Table of density of states near the Fermi level and mean nearest-neighbour distance for films with (001) faces that contain carbon

We calculated the density of states near the Fermi level and mean nearest-neighbour distance of 7 films with (001) faces that contain carbon with PBE, using Quantum ESPRESSO 7.5, and collected the results in this table.

| crystal | crystal structure | film | DOS within 0.2 eV of the Fermi level (states/eV per atom) | mean nearest-neighbour distance (Å) |
|---|---|---|---|---|
| Zr2Ta3C5(001) | – | 11 Å, Zr at the surface | 0.330 | 2.23 |
| Nb5CN4(001) | I4/m | 6.6 Å | 0.636 | 2.15 |
| ZrHf2C3(001) | Immm | 14.9 Å | 0.324 | 2.28 |
| NbC(001) | rock salt | 13.4 Å | 0.343 | 2.18 |
| Ta2MoC3(001) | – | 13 Å, Mo at the surface | 0.429 | 2.16 |
| Zr3Ti2C5(001) | – | 12 Å, Ti at the surface | 0.189 | 2.20 |
| Ti2Ru2SiC(001) | – | 7 Å, C at the surface | 0.704 | 2.19 |

Among these, ZrHf2C3(001) has the largest mean nearest-neighbour distance (2.28 Å) and Nb5CN4(001) has the smallest mean nearest-neighbour distance (2.15 Å). The density of states near the Fermi level and the mean nearest-neighbour distance mostly move in opposite directions, so a higher density of states near the Fermi level usually means a smaller mean nearest-neighbour distance. Ti2Ru2SiC(001) doesn't follow this tendency: its density of states near the Fermi level is higher than that of Ta2MoC3(001) (0.704 states/eV per atom against 0.429 states/eV per atom), yet its mean nearest-neighbour distance is larger (2.19 Å against 2.16 Å).